For 14 films with (11-20) faces, the electron affinity, ionisation energy and band gap were computed with LDA. The program used was GPAW. The table summarises the results. The crystal structures used here had previously been relaxed with r2SCAN.

```
crystal            crystal structure    film  electron affinity (eV)  ionisation energy (eV)  band gap (eV)
GaAlAs2(11-20)                  P3m1   8.0 Å                     4.0                    5.46          1.477
AlGa2SbAs2(11-20)               P3m1  10.3 Å                     4.5                    5.08          0.624
GaBN2(11-20)                    P3m1   5.7 Å                     3.6                    5.47          1.900
GaInP2(11-20)                    R3m   8.0 Å                     4.2                    5.51          1.276
AlGeP(11-20)                    P3m1   9.8 Å                     4.8                    5.14          0.378
Cd2PCl(11-20)                   P3m1   6.4 Å                     4.6                    5.65          0.997
TiSi3C4(11-20)                  P3m1   6.3 Å                     4.1                    5.15          1.051
Ga2AsN(11-20)                    R3m   5.4 Å                     4.9                    5.16          0.308
YH2Cl(11-20)                  P6/mmm  15.2 Å                     4.0                    4.68          0.643
MgBe2As2(11-20)                P-3m1  15.1 Å                     4.0                    4.76          0.756
RbAsF6(11-20)                    R-3  11.4 Å                     4.2                    9.41          5.257
GaInAs2(11-20)                  P3m1   4.1 Å                     4.0                    5.64          1.671
ZnCdTe2(11-20)                  P3m1   6.6 Å                     3.9                    5.69          1.798
Zn2TeSe(11-20)                  P3m1   4.2 Å                     3.1                    5.98          2.861
```

The electron affinity ranges from 3.1 eV for Zn2TeSe(11-20) to 4.9 eV for Ga2AsN(11-20). In most cases, a crystal whose band gap is larger has an electron affinity that is smaller. Not every crystal fits this picture. For GaInP2(11-20) the band gap is 1.276 eV, which is larger than the 0.643 eV of YH2Cl(11-20), but for YH2Cl(11-20) the electron affinity is 4.0 eV, and that of GaInP2(11-20), 4.2 eV, is larger. The 3 crystals that contain phosphorus have a mean electron affinity of 4.5 eV, while the others have a mean of 4.0 eV.